Elastic constant C12 and elastic constant C13 of crystals of space group P4/mmm that contain oxygen

Calculations with SevenNet-l3i5 in SevenNet provide the elastic constant C12 and elastic constant C13 of the 6 crystals of space group P4/mmm that contain oxygen compiled below.

| crystal | C12 (GPa) | C13 (GPa) |
|---|---|---|
| Ba2HfReO6 | 118.4 | 104.23 |
| BaHf2PbO6 | 88.0 | 85.17 |
| SrHf2PbO6 | 82.6 | 83.68 |
| CaHf2PbO6 | 81.9 | 83.18 |
| Sr2NbAsO6 | 70.0 | 70.67 |
| Ba2CeNbO6 | 71.9 | 66.58 |

Among the entries, the highest elastic constant C13 belongs to Ba2HfReO6, at 104.23 GPa, and the lowest to Ba2CeNbO6, at 66.58 GPa. Across the table, elastic constant C13 and elastic constant C12 tend to increase together: crystals with a higher elastic constant C13 mostly have a higher elastic constant C12.

The tendency does not hold for Sr2NbAsO6 relative to Ba2CeNbO6: with 70.67 GPa against 66.58 GPa, Sr2NbAsO6 has the higher elastic constant C13, but its elastic constant C12 of 70.0 GPa is lower than that of Ba2CeNbO6, 71.9 GPa. Along CaHf2PbO6 83.18 GPa, SrHf2PbO6 83.68 GPa, BaHf2PbO6 85.17 GPa, where one element descends its group in the periodic table, every step raises the elastic constant C13.